All values in the following table come from PET-OMAD-S calculations in UPET and give the elastic constant C44, elastic constant C13 and Young's modulus of 18 crystals that contain oxygen.

| crystal | structure | C44 (GPa) | C13 (GPa) | Young's modulus (GPa) |
|---|---|---|---|---|
| MgNiO3 | R-3 | 92.99 | 109.18 | 228.9 |
| Li7NbO6 | R3 | 74.56 | 61.79 | 148.2 |
| In6MoO12 | R-3 | 72.86 | 115.97 | 171.0 |
| MgZnSi2O6 | R3 | 66.81 | 84.28 | 259.5 |
| LiNbO2 | P6_3/mmc | 62.54 | 24.13 | 259.1 |
| LuAsO4 | I4_1/amd | 46.04 | 76.49 | 143.4 |
| Mg2Pt3O8 | P6_3mc | 44.50 | 87.13 | 153.0 |
| BiAsO4 | I4_1/a | 40.42 | 92.07 | 118.7 |
| YAuO2 | P6_3/mmc | 38.07 | 96.07 | 138.8 |
| Ta2PbO6 | P-31m | 36.19 | 56.66 | 110.0 |
| Nb2PbO6 | P-31m | 34.94 | 54.22 | 101.8 |
| Ca4Bi2O | I4/mmm | 24.44 | 22.71 | 74.8 |
| GaCuO2 | P6_3/mmc | 24.09 | 102.41 | 149.4 |
| InAuO2 | P6_3/mmc | 22.24 | 108.43 | 106.2 |
| CuRhO2 | R-3m | 20.47 | 170.36 | 100.9 |
| BaCu2O2 | I4_1/amd | 9.81 | 56.74 | 55.2 |
| SO2 | P4_32_12 | 3.77 | 2.19 | 7.5 |
| RbO2 | I4/mmm | 1.36 | 8.70 | 19.7 |

There is a general tendency for the elastic constant C44 to be higher in crystals whose Young's modulus is higher, with some exceptions. One exception to this is GaCuO2, which has a higher Young's modulus than BiAsO4 (149.4 GPa against 118.7 GPa), yet its elastic constant C44 of 24.09 GPa is lower than the 40.42 GPa of BiAsO4.